# Crystals that contain phosphorus, longitudinal speed of sound, Young's modulus, Grüneisen parameter and entropy at 298 K

Here you find 16 crystals that contain phosphorus, each with its longitudinal speed of sound, Young's modulus, Grüneisen parameter and entropy at 298 K. These numbers come from PBEsol calculations run in VASP 6.6.1.

```
crystal,structure,longitudinal speed of sound (km/s),Young's modulus (GPa),Grüneisen parameter at 300 K,entropy at 298 K (J/(K·mol of atoms))
MoP,NiAs type,7.7,383.18,1.745,22.8
NbAsP,Cm,6.6,254.38,1.247,24.7
Nb2As3P,Cm,6.3,245.02,1.270,26.6
SrCaPd4P4,Cmmm,5.4,143.24,2.307,33.3
Y4As3P,Pm-3m,5.4,139.17,1.466,32.0
BaPd2P2,I4/mmm,4.9,134.18,2.874,38.2
AlGa3P4,R3m,6.4,128.28,0.666,24.8
La4P3Se,Pm-3m,5.0,116.71,1.484,34.5
La2PSe,P4/mmm,4.8,112.22,1.548,35.9
La4P3Te,Pm-3m,4.8,108.08,1.603,36.3
Al3InP4,R3m,6.7,106.43,0.510,23.8
In3P2N,I-4m2,4.9,90.28,0.686,30.0
Ga2BiP,I-42d,4.1,86.26,0.665,36.0
In3AsP2,P3m1,4.5,78.47,0.571,34.7
GaIn3As3P,R3m,4.3,75.89,0.649,36.2
Sr2PI,R-3m,3.7,48.55,1.440,41.9
```

MoP has the highest longitudinal speed of sound of all entries (7.7 km/s), while Sr2PI has the lowest (3.7 km/s). Crystals with a higher longitudinal speed of sound mostly have a lower entropy at 298 K. BaPd2P2 and In3AsP2 go against this tendency. With a longitudinal speed of sound of 4.9 km/s, BaPd2P2 is above In3AsP2 (4.5 km/s), while the entropy at 298 K of BaPd2P2, 38.2 J/(K·mol of atoms), is higher than that of In3AsP2, 34.7 J/(K·mol of atoms). A further case that runs against the tendency: SrCaPd4P4 has a higher longitudinal speed of sound than In3P2N (5.4 km/s and 4.9 km/s), and still its entropy at 298 K is higher, at 33.3 J/(K·mol of atoms) compared with 30.0 J/(K·mol of atoms) for In3P2N.